**Gap between filled and empty levels and maximum atomic spin moment computed for a set of germanium-doped crystals**

For 16 germanium-doped crystals, the gap between filled and empty levels and maximum atomic spin moment were calculated with PBE using VASP, and the results are given below.

| crystal | crystal structure | defect | gap between filled and empty levels (eV) | max. spin moment of an atom (μB) |
|---|---|---|---|---|
| BN | – | Ge-doped, sheet, cell of 32 atoms | 0.92 | 0.299 |
| AlBO3 | R-3c | Ge-doped, cell of 40 atoms | 0.53 | 0.372 |
| BaLaGaO4 | P2_12_12_1 | Ge-doped, cell of 28 atoms | 0.30 | 0.224 |
| ZnAl2Se4 | I-4 | Ge-doped, cell of 35 atoms | 0.09 | 0.151 |
| TiFeO3 | R3c | Ge-doped, cell of 40 atoms | 0.06 | 3.491 |
| GaIn3Se2S2 | Pm | Ge-doped, cell of 32 atoms | 0.04 | 0.179 |
| Al3GaO6 | R-3 | Ge-doped, cell of 40 atoms | 0.02 | 0.332 |
| Co3Sn2S2 | R-3m | Ge-doped, cell of 28 atoms | 0.00 | 0.349 |
| Na2ScPCO7 | P2_1/m | Ge-doped, cell of 48 atoms | 0.00 | 0.100 |
| BiFeO3 | R3c | Ge-doped, cell of 30 atoms | 0.00 | 3.936 |
| SrFe2P4O14 | P-1 | Ge-doped, cell of 42 atoms | 0.00 | 4.046 |
| Al2GaInO6 | R3 | Ge-doped, cell of 40 atoms | 0.00 | 0.274 |
| AlGaO3 | R3 | Ge-doped, cell of 40 atoms | 0.00 | 0.307 |
| K2BiSbO6 | R3 | Ge-doped, cell of 40 atoms | 0.00 | 0.132 |
| KSbO3 | R-3 | Ge-doped, cell of 40 atoms | 0.00 | 0.130 |
| Na3BN2 | P2_1/c | Ge-doped, cell of 24 atoms | 0.00 | 0.188 |

The gap between filled and empty levels showed no clear dependence on maximum atomic spin moment across the table. Averaged over the 3 crystals that contain iron, the maximum atomic spin moment was 3.824 μB. For the remaining crystals the mean was 0.234 μB. At 4.046 μB, Ge-doped SrFe2P4O14 showed the largest maximum atomic spin moment of the table. Ge-doped Na2ScPCO7 showed the smallest maximum atomic spin moment, at 0.100 μB.